We calculated the mean nearest-neighbour distance and density of 9 crystals that contain tellurium with MACE-MPA-0, using MACE. The values are collected below. Only the mean atomic mass is not a calculated value. It is derived from the formula.

```
crystal           structure  mean nearest-neighbour distance (Å)  density (g/cm³)  mean atomic mass (u)
K2Te           antifluorite                                3.561            2.457                 68.60
Ca2GaCuTe4            I-42m                                2.781            4.131                 90.48
Ba4Ge2Te3Se4S            Pm                                2.674            4.910                101.81
CaMnTe2                C2/m                                3.019            5.032                 87.55
Al2TeO6            P4_2/mnm                                1.914            5.150                 30.84
Ag2GePbTe4             Ama2                                2.738            6.531                125.75
AgTe3                 Im-3m                                3.071            7.032                122.67
Hg2TeSe               P-4m2                                2.779            7.408                151.94
Ag2Te                I4/mmm                                2.922            7.493                114.45
```

In this set, the density does not follow the mean nearest-neighbour distance in any clear way. Whether all of these crystals can actually be made is not settled by calculations like these. Some exist only on paper.